This brief covers 14 films with (001) faces. Their minimum direct gap and electron affinity, as listed in the table, were calculated with HSE06@PBE in GPAW. The geometries were not optimised in these runs but taken from relaxations performed with PBEsol.

```json
[
  {"crystal": "SrO(001)", "crystal structure": "rock salt", "film": "7.7 Å", "minimum direct gap (eV)": 3.8, "electron affinity (eV)": 1.086},
  {"crystal": "RbCl(001)", "crystal structure": "rock salt", "film": "6.5 Å", "minimum direct gap (eV)": 6.0, "electron affinity (eV)": 1.030},
  {"crystal": "AgAsO2(001)", "crystal structure": "C2", "film": "18.9 Å", "minimum direct gap (eV)": 3.8, "electron affinity (eV)": 2.602},
  {"crystal": "SnF2(001)", "crystal structure": "P4_12_12", "film": "8.2 Å", "minimum direct gap (eV)": 5.2, "electron affinity (eV)": 1.845},
  {"crystal": "Mg5Zn2O7(001)", "crystal structure": "C2/m", "film": "13.2 Å", "minimum direct gap (eV)": 4.4, "electron affinity (eV)": 2.216},
  {"crystal": "KF(001)", "crystal structure": "rock salt", "film": "21.2 Å", "minimum direct gap (eV)": 7.2, "electron affinity (eV)": 0.650},
  {"crystal": "PbTe(001)", "crystal structure": "rock salt", "film": "9.6 Å", "minimum direct gap (eV)": 1.1, "electron affinity (eV)": 3.530},
  {"crystal": "BaZrS3(001)", "crystal structure": "Pnma", "film": "10.4 Å", "minimum direct gap (eV)": 2.1, "electron affinity (eV)": 4.300},
  {"crystal": "PbSe(001)", "crystal structure": "rock salt", "film": "6.1 Å", "minimum direct gap (eV)": 1.6, "electron affinity (eV)": 3.007},
  {"crystal": "Si(001)", "crystal structure": "C2/m", "film": "17.3 Å, H-capped", "minimum direct gap (eV)": 1.7, "electron affinity (eV)": 3.801},
  {"crystal": "Na2S(001)", "crystal structure": "Pnma", "film": "4.2 Å", "minimum direct gap (eV)": 2.5, "electron affinity (eV)": 1.294},
  {"crystal": "KI(001)", "crystal structure": "rock salt", "film": "7.0 Å", "minimum direct gap (eV)": 5.0, "electron affinity (eV)": 1.471},
  {"crystal": "BiPO4(001)", "crystal structure": "Cmcm", "film": "10.8 Å", "minimum direct gap (eV)": 5.4, "electron affinity (eV)": 2.947},
  {"crystal": "Ba2SnO4(001)", "crystal structure": "I4/mmm", "film": "13.3 Å", "minimum direct gap (eV)": 4.0, "electron affinity (eV)": 1.065}
]
```

The largest minimum direct gap in the table belongs to KF(001) (7.2 eV). The smallest belongs to PbTe(001) (1.1 eV). As a rule, though not without exception, the crystals with a larger minimum direct gap show a smaller electron affinity. BiPO4(001) and SrO(001) run against this tendency. The minimum direct gap of BiPO4(001) is larger (5.4 eV against 3.8 eV), yet its electron affinity is larger (2.947 eV against 1.086 eV).